Calculated band gaps of crystals that contain cadmium

I calculated the band gaps of 12 crystals that contain cadmium with PBE, running GPAW 26.7.0, and set out the values in the table below. The geometries come from an earlier relaxation with PBEsol. Note that only the mean atomic mass is not calculated here: it is determined by the formula.

| crystal | band gap (eV) | mean atomic mass (u) |
|---|---|---|
| CdAu (WC type) | 0.0 | 154.7 |
| CdHgTeSe (P3m1) | 0.0 | 129.9 |
| Cd5HgTe5S (Cm) | 0.4 | 119.4 |
| CdSnPbSe3 (I4mm) | 0.0 | 112.5 |
| ZnCd2Te3 (Imm2) | 0.9 | 112.2 |
| Cd8Te4Se3S (P3m1) | 0.2 | 104.9 |
| CsYCdSe3 (Cmcm) | 2.2 | 95.2 |
| AlCd2Pd (Pm) | 0.0 | 89.6 |
| Zn2CdSe3 (P6_3mc) | 0.9 | 80.0 |
| Zn3CdSe4 (Pm) | 1.1 | 78.1 |
| Zr2CdPbS6 (Pmm2) | 0.6 | 69.4 |
| Li2CdGeO4 (Pmn2_1) | 2.6 | 32.9 |

On the whole, crystals with a higher mean atomic mass have a smaller band gap, although there are exceptions. A counterexample: CsYCdSe3 (mean atomic mass 95.2 u, band gap 2.2 eV) and Zr2CdPbS6 (mean atomic mass 69.4 u, band gap 0.6 eV). The mean atomic mass of CsYCdSe3 is higher, yet its band gap is larger. I find another exception in Cd5HgTe5S and AlCd2Pd. With a mean atomic mass of 119.4 u, Cd5HgTe5S exceeds AlCd2Pd (89.6 u), but the band gap of Cd5HgTe5S, 0.4 eV, is larger than the 0.0 eV found for AlCd2Pd.

Some of these crystals exist only on paper, and calculations of this kind cannot settle whether all of them can be made.